Calculated density of states near the Fermi level and maximum atomic spin moment of point defects in crystals that contain iron

All entries in the table below, the density of states near the Fermi level and maximum atomic spin moment of 15 point defects in crystals that contain iron, are results of calculations with HSE06 performed in the unnamed code. These calculations start from structures previously relaxed with r2SCAN.

\begin{tabular}{lrrrr}
\hline
crystal & crystal structure & defect & DOS within 0.4 eV of the Fermi level (states/eV per atom) & max. spin moment of an atom (μB) \\
\hline
BaFeO3 & P6\_3/mmc & Mn-doped, cell of 30 atoms & 0.099 & 4.07 \\
Ba3FeBi2O9 & P-3m1 & O vacancy (next to 1 Fe), cell of 29 atoms & 0.026 & 3.98 \\
FePt3 & P4/mmm & Ag-doped, cell of 32 atoms & 0.439 & 3.90 \\
Sr2Fe2Se2OF2 & I4/mmm & Sr vacancy, cell of 35 atoms & 0.013 & 3.82 \\
FeIr4 & I4/m & Cu-doped, cell of 30 atoms & 0.537 & 3.63 \\
FeNi3 & Cu3Au type & Na-doped, cell of 32 atoms & 0.180 & 3.50 \\
FeCo2Si & Heusler & Ir-doped, cell of 32 atoms & 0.115 & 3.35 \\
Fe & fcc & far pair of Al dopants, cell of 27 atoms & 0.488 & 3.17 \\
AlFeCo2 & Heusler & Ga-doped, cell of 32 atoms & 0.434 & 3.17 \\
GaFe3 & P6\_3/mmc & Co-doped, cell of 24 atoms & 0.373 & 3.01 \\
ZrFe4P2 & P4\_2/mnm & Fe vacancy, cell of 27 atoms & 0.344 & 2.96 \\
Fe2B & I4/mcm & Al-doped, cell of 24 atoms & 0.296 & 2.93 \\
Fe6Ge2B & P-62m & Sb-doped, cell of 27 atoms & 0.345 & 2.90 \\
Fe5SiB2 & I4/mcm & Co-doped, cell of 32 atoms & 0.281 & 2.88 \\
FeGe2 & I4/mcm & Sb-doped, cell of 24 atoms & 0.243 & 2.63 \\
\hline
\end{tabular}

Knowing the density of states near the Fermi level of a crystal here tells us little about its maximum atomic spin moment, since the two do not appear to be related in any clear way.